## Table of mean nearest-neighbour distance and surface energy for films with (110) faces that contain carbon

We look at 18 films with (110) faces that contain carbon in this table. The mean nearest-neighbour distance and surface energy were calculated with r2SCAN, using VASP 6.6.1.

```
crystal        crystal structure    film  mean nearest-neighbour distance (Å)  surface energy (J/m²)
ZrHf2CN2(110)               I4mm   6.8 Å                                2.219                   1.70
HfNbC2(110)               P4/mmm   6.8 Å                                2.218                   1.61
Mg2C(110)           antifluorite   3.8 Å                                2.214                   1.33
HfTiNbC3(110)               I4mm   6.7 Å                                2.165                   1.65
TiNbC2(110)               P4/mmm   6.6 Å                                2.148                   1.58
ZrTiCN(110)               P4/mmm   9.0 Å                                2.147                   1.30
TaNb2CN2(110)               I4mm   8.8 Å                                2.139                   1.35
TiTaC2(110)               P4/mmm   4.4 Å                                2.137                   1.92
Nb2VCN2(110)              I4/mmm   4.3 Å                                2.101                   1.34
ZrTi2CN2(110)             I4/mmm   8.8 Å                                2.084                   1.21
TaC(110)             zinc blende  13.6 Å                                2.054                   2.38
Nb2Cr2CN(110)               P4mm   8.6 Å                                2.043                   2.01
W6C5(110)                   C2/m   8.7 Å                                2.022                   2.20
TiVCN(110)                P4/mmm   4.1 Å                                2.001                   1.55
Si2GeC(110)                I-42d   3.5 Å                                1.920                   1.04
Si3C(110)                   Imm2   9.7 Å                                1.876                   1.58
SrC2(110)                 I4/mmm  14.6 Å                                1.763                   0.42
Al4CO4(110)               Cmc2_1   9.6 Å                                1.758                   2.64
```

ZrHf2CN2(110) has the largest mean nearest-neighbour distance in the table, at 2.219 Å. Al4CO4(110) has the smallest mean nearest-neighbour distance, at 1.758 Å. The mean nearest-neighbour distance and the surface energy do not follow each other in any clear way in this set. A similar mean nearest-neighbour distance does not mean a similar surface energy. SrC2(110) and Al4CO4(110) show this: 1.763 Å and 1.758 Å for the mean nearest-neighbour distance, but 0.42 J/m² and 2.64 J/m² for the surface energy.